**Crystals that contain ruthenium: Debye temperature and longitudinal speed of sound**

This table holds Debye temperature and longitudinal speed of sound of 15 crystals that contain ruthenium. Each value is a PET-OMAD-S result from UPET 0.3.1.

| crystal | elastic Debye temperature (K) | longitudinal speed of sound (km/s) |
|---|---|---|
| RuC2 (Pmmn) | 696.89 | 8.0 |
| RuP2 (Pnnm) | 582.03 | 7.3 |
| RhRu (P4/mmm) | 552.53 | 6.7 |
| Al3Rh2Ru (P-3m1) | 518.14 | 6.5 |
| RuWN (P4/nmm) | 448.02 | 5.9 |
| AlRu2Mo (Heusler) | 419.00 | 6.2 |
| Ga2CoRu (Heusler) | 418.41 | 5.6 |
| Ti5Ru4W (P4/mmm) | 413.59 | 5.8 |
| PdRuGe2 (Pmc2_1) | 377.12 | 5.2 |
| Sc4CuRu3 (Im-3m) | 361.77 | 5.3 |
| TaNbRuW (F-43m) | 347.17 | 5.1 |
| RuWMo2 (Heusler) | 336.41 | 5.4 |
| LuTiRu2 (Heusler) | 309.67 | 4.7 |
| Ta2CuRu (P4mm) | 305.78 | 4.7 |
| TaNb2Ru3 (P4/mmm) | 303.85 | 5.2 |

Averaged over the 3 crystals that contain tantalum, the longitudinal speed of sound comes to 5.0 km/s. Over the others it comes to 6.0 km/s. As a rule, where the Debye temperature is higher, the longitudinal speed of sound is higher too. The tendency does not always hold. For PdRuGe2, the Debye temperature is higher than for RuWMo2 (377.12 K against 336.41 K), and still its longitudinal speed of sound is lower (5.2 km/s against 5.4 km/s).